Density, Young's modulus and Poisson's ratio across crystals that contain oxygen

Table entries give the density, Young's modulus and Poisson's ratio for 6 crystals that contain oxygen. These values come from rev-vdW-DF2 calculations carried out in CP2K.

```
crystal,structure,density (g/cm³),Young's modulus (GPa),Poisson's ratio
ZrO2,CdI2 type,4.733,89.59,0.18
Li2NiO2,Immm,3.676,128.03,0.28
SiO2,P6_222,2.408,130.00,0.33
CeO2,fluorite,7.011,174.21,0.33
WO3,P4/nmm,6.919,245.97,0.26
IrO2,rutile,11.604,282.04,0.33
```

Where the Young's modulus is higher, the density is mostly higher too. The tendency does not hold for SiO2 and ZrO2. Of the two, SiO2 has the higher Young's modulus, at 130.00 GPa compared with 89.59 GPa. Its density, however, is lower: 2.408 g/cm³ compared with 4.733 g/cm³. The density ranges from 2.408 g/cm³ for SiO2 to 11.604 g/cm³ for IrO2.